**Table of formation energy and lattice parameter a, crystals of space group Pmmm that contain arsenic**

This table holds calculated formation energy and lattice parameter a for 15 crystals of space group Pmmm that contain arsenic. The method was PBE, and the program was VASP.

| crystal | formation energy (eV/atom) | a (Å) |
|---|---|---|
| MgAlCuAs2 | 0.015 | 3.69 |
| CaAlCuAs2 | -0.155 | 3.75 |
| CaAlAgAs2 | -0.140 | 3.93 |
| ZrHf3AsC3 | -0.787 | 3.38 |
| Na3Cu3AsN | 0.266 | 4.95 |
| ZnAlCuAs2 | 0.148 | 3.71 |
| AlCuPbAs2 | 0.173 | 3.61 |
| Li3Cu3AsN | 0.040 | 4.32 |
| NaCaAlAs2 | -0.130 | 4.42 |
| CaLiAlAs2 | -0.266 | 3.97 |
| AlAuPt10As2 | -0.280 | 3.98 |
| AlIn3AsP3 | -0.049 | 3.85 |
| Cu3Ag3AsN | 0.566 | 4.66 |
| Dy3Ni4As4 | -0.902 | 3.90 |
| AlCuSnAs2 | 0.193 | 3.72 |

The lattice parameter a spans from 3.38 Å for ZrHf3AsC3 to 4.95 Å for Na3Cu3AsN. No clear trend links the lattice parameter a to the formation energy here. Among the 3 crystals that contain nitrogen, the mean lattice parameter a is 4.64 Å. Among the others it is 3.83 Å.